# Formation energy and minimum direct gap of crystals that contain calcium

The table lists the formation energy and minimum direct gap of 14 crystals that contain calcium, calculated with r2SCAN in GPAW. The mean atomic mass is not a calculated result but follows from the formula.

```json
[
  {"crystal": "CaAs2C", "structure": "R-3m", "mean atomic mass (u)": 50, "formation energy (eV/atom)": 0.119, "minimum direct gap (eV)": 0.92},
  {"crystal": "Ca2ZnH6", "structure": "I4/mmm", "mean atomic mass (u)": 17, "formation energy (eV/atom)": -0.411, "minimum direct gap (eV)": 2.62},
  {"crystal": "Ca2LaSiP", "structure": "P4mm", "mean atomic mass (u)": 56, "formation energy (eV/atom)": -0.510, "minimum direct gap (eV)": 0.36},
  {"crystal": "CaH2", "structure": "Pnma", "mean atomic mass (u)": 14, "formation energy (eV/atom)": -0.665, "minimum direct gap (eV)": 4.24},
  {"crystal": "CaZnIN", "structure": "R3m", "mean atomic mass (u)": 62, "formation energy (eV/atom)": -0.711, "minimum direct gap (eV)": 0.72},
  {"crystal": "CaZrNi2Sb2", "structure": "R3m", "mean atomic mass (u)": 82, "formation energy (eV/atom)": -0.809, "minimum direct gap (eV)": 0.88},
  {"crystal": "Ca4CI4", "structure": "I4/mmm", "mean atomic mass (u)": 76, "formation energy (eV/atom)": -1.195, "minimum direct gap (eV)": 0.44},
  {"crystal": "Ca4CBr4", "structure": "I4/mmm", "mean atomic mass (u)": 55, "formation energy (eV/atom)": -1.551, "minimum direct gap (eV)": 0.56},
  {"crystal": "Ca2PI", "structure": "R-3m", "mean atomic mass (u)": 60, "formation energy (eV/atom)": -1.701, "minimum direct gap (eV)": 2.26},
  {"crystal": "CaHgC2O6", "structure": "R-3", "mean atomic mass (u)": 36, "formation energy (eV/atom)": -1.754, "minimum direct gap (eV)": 3.47},
  {"crystal": "CaMgS2", "structure": "P4/mmm", "mean atomic mass (u)": 32, "formation energy (eV/atom)": -2.006, "minimum direct gap (eV)": 3.03},
  {"crystal": "Ca2GeO4", "structure": "Pbam", "mean atomic mass (u)": 31, "formation energy (eV/atom)": -2.662, "minimum direct gap (eV)": 3.52},
  {"crystal": "Ca2TiSnO6", "structure": "Fm-3m", "mean atomic mass (u)": 34, "formation energy (eV/atom)": -2.847, "minimum direct gap (eV)": 3.66},
  {"crystal": "CaTiO3", "structure": "cubic perovskite", "mean atomic mass (u)": 27, "formation energy (eV/atom)": -3.360, "minimum direct gap (eV)": 2.82}
]
```

The largest minimum direct gap in the table belongs to CaH2 (4.24 eV), the smallest to Ca2LaSiP (0.36 eV). On the whole, entries whose minimum direct gap is larger show a lower mean atomic mass. Compare CaZrNi2Sb2 and Ca2LaSiP: CaZrNi2Sb2 has the larger minimum direct gap, 0.88 eV against 0.36 eV, yet its mean atomic mass of 82 u is higher than the 56 u found for Ca2LaSiP. For the 4 crystals that contain oxygen, the mean minimum direct gap is 3.37 eV, compared with 1.60 eV for all other entries.